## A table of crystals of space group C2/m with their shear modulus and maximum zone-centre phonon frequency without LO shift

The following table gives the calculated shear modulus and maximum zone-centre phonon frequency without LO shift for each of 16 crystals of space group C2/m. All values were obtained with PET-MAD-S 1.6 in UPET.

| crystal | shear modulus (GPa) | max. phonon at Γ, no LO shift (cm⁻¹) |
|---|---|---|
| WMoB8 | 280 | 898 |
| Hf5TiC6 | 177 | 695 |
| TaW3Si8 | 166 | 434 |
| TiNbCN | 152 | 660 |
| YSc6InN8 | 141 | 638 |
| Y2Sc3N5 | 139 | 615 |
| SiGeSn2O8 | 126 | 828 |
| YSc2GaN4 | 113 | 642 |
| Y6ScInN8 | 110 | 579 |
| ZrTa3C2 | 106 | 656 |
| Sr4VAlO8 | 83 | 715 |
| ScTi4TaGa8 | 66 | 330 |
| Ga4Ru3 | 35 | 260 |
| Pb4TeSeS2 | 24 | 181 |
| ZnPtSe2 | 20 | 285 |
| Na2In2S3 | 16 | 332 |

The maximum zone-centre phonon frequency without LO shift ranges from 181 cm⁻¹ for Pb4TeSeS2 to 898 cm⁻¹ for WMoB8. On the whole, crystals with a higher maximum zone-centre phonon frequency without LO shift also have a higher shear modulus. One exception is Sr4VAlO8. Its maximum zone-centre phonon frequency without LO shift of 715 cm⁻¹ exceeds the 434 cm⁻¹ of TaW3Si8, while its shear modulus, at 83 GPa, is lower than that of TaW3Si8, at 166 GPa.